### Crystals of space group R3m: estimated Vickers hardness, density and elastic constant C44

The values of estimated Vickers hardness, density and elastic constant C44 shown here for 7 crystals of space group R3m were obtained from calculations with SevenNet-0, run in SevenNet.

<table>
<tr><th>crystal</th><th>estimated Vickers hardness (GPa)</th><th>density (g/cm³)</th><th>C44 (GPa)</th></tr>
<tr><td>Al2PN</td><td>5</td><td>2.77</td><td>38</td></tr>
<tr><td>GaBP2</td><td>6</td><td>3.78</td><td>34</td></tr>
<tr><td>Ga2AsP</td><td>4</td><td>4.59</td><td>26</td></tr>
<tr><td>Al4SbAs2P</td><td>4</td><td>3.52</td><td>21</td></tr>
<tr><td>SiGe9</td><td>2</td><td>4.86</td><td>16</td></tr>
<tr><td>Al2In3As4P</td><td>3</td><td>4.60</td><td>14</td></tr>
<tr><td>In2SbP</td><td>2</td><td>5.06</td><td>10</td></tr>
</table>

Of all the entries, In2SbP reaches the highest density and Al2PN the lowest, with 5.06 g/cm³ and 2.77 g/cm³ respectively. As a rule, though not without exceptions, the density is lower for crystals whose elastic constant C44 is higher. A departure from this pattern is seen for GaBP2 and Al4SbAs2P. Their elastic constants C44 are 34 GPa and 21 GPa, so GaBP2 has the higher elastic constant C44, but the densities are 3.78 g/cm³ and 3.52 g/cm³, so the density of GaBP2 is higher. The mean density is 3.63 g/cm³ for the 3 crystals that contain aluminium and 4.57 g/cm³ for all other entries.